For 7 crystals of two elements we calculated the net spin moment per atom and elastic constant C44 with vdW-DF-cx, using SIESTA 5.4.2, and the results are collected in the following table.

| crystal | net moment per atom (μB) | C44 (GPa) |
|---|---|---|
| AlCo (CsCl type) | 0.000 | 147.93 |
| MnCo (CsCl type) | 1.991 | 140.86 |
| FeRh (CsCl type) | 2.104 | 109.95 |
| Fe3Pt (Cu3Au type) | 2.025 | 95.86 |
| VFe (CsCl type) | 0.361 | 88.81 |
| Cd6Mo (Fm-3m) | 0.020 | 57.52 |
| NiCl2 (R-3m) | 0.667 | 7.36 |

For these crystals, the net spin moment per atom and the elastic constant C44 seem to vary independently of each other. Of the crystals in the table, AlCo has the highest elastic constant C44, at 147.93 GPa, and NiCl2 has the lowest elastic constant C44, at 7.36 GPa.